Calculated formation energy and lattice parameter a of crystals of space group Fm-3m that contain iodine

The table below holds 13 crystals of space group Fm-3m that contain iodine. Its columns give the formation energy and lattice parameter a. The values come from calculations with MACE-MPA-0 in MACE. The column for mean atomic mass comes from the chemical formula alone.

```
crystal	formation energy (eV/atom)	mean atomic mass (u)	a (Å)
Tl2TeI6	-0.505	144.20	11.72
NaPb2IO6	-1.082	66.03	8.28
Cs2TeI6	-1.004	128.31	12.13
Rb2TeI6	-0.943	117.77	11.95
K2TeI6	-0.898	107.47	11.87
NaSr2IO6	-1.948	42.11	8.22
K2TaI6	-1.050	113.39	11.48
Ba2NaIO6	-1.973	52.05	8.47
LiPb2IO6	-1.141	64.42	8.10
KPb2IO6	-0.959	67.64	8.62
Sr2AgIO6	-1.579	50.60	8.39
RbPb2IO6	-0.869	72.28	8.85
Ca2AgIO6	-1.433	41.09	8.24
```

Crystals with a higher mean atomic mass mostly have a larger lattice parameter a as well. This is a tendency, not a strict rule. Tl2TeI6 and Rb2TeI6 do not fit the tendency. Tl2TeI6 has a higher mean atomic mass (144.20 u, against 117.77 u for Rb2TeI6). Its lattice parameter a is smaller all the same (11.72 Å, against 11.95 Å). Down one group, in the series LiPb2IO6 8.10 Å, NaPb2IO6 8.28 Å, KPb2IO6 8.62 Å, RbPb2IO6 8.85 Å, the lattice parameter a increases steadily. Of all crystals in the table, Cs2TeI6 has the largest lattice parameter a, at 12.13 Å. The smallest lattice parameter a belongs to LiPb2IO6, at 8.10 Å.